**Bulk moduli of crystals that contain lithium**

The table lists the bulk moduli of 12 crystals that contain lithium, calculated with PET-OMat-S in UPET 0.3.1. The calculations do not produce the mean atomic mass. It follows from the formula.

| crystal | bulk modulus (GPa) | mean atomic mass (u) |
|---|---|---|
| Li4PCl (R-3m) | 23.2 | 15.70 |
| Li3Sc (Cu3Au type) | 20.5 | 16.44 |
| LiMgP (P4/nmm) | 59.1 | 20.74 |
| Li3Cu (Cu3Au type) | 20.7 | 21.09 |
| Li3As (P6_3/mmc) | 34.9 | 23.94 |
| BaLi4N2 (I4_1/amd) | 51.8 | 27.59 |
| Li2MoGeO6 (R-3) | 149.4 | 27.85 |
| Li2BeSnS4 (I-4) | 43.0 | 33.73 |
| Li4In2CoAg (R3m) | 48.1 | 53.03 |
| Li3Au (Fm-3m) | 34.7 | 54.45 |
| Li2Mg2BiAs (P2_1/m) | 41.5 | 57.73 |
| Li4InAgPb2 (R-3m) | 33.8 | 83.11 |

The bulk modulus ranges from 20.5 GPa for Li3Sc to 149.4 GPa for Li2MoGeO6. We find no clear pattern between the mean atomic mass and the bulk modulus in these crystals. BaLi4N2 and Li2MoGeO6 have nearly the same mean atomic mass (27.59 u and 27.85 u) but clearly different bulk moduli (51.8 GPa and 149.4 GPa).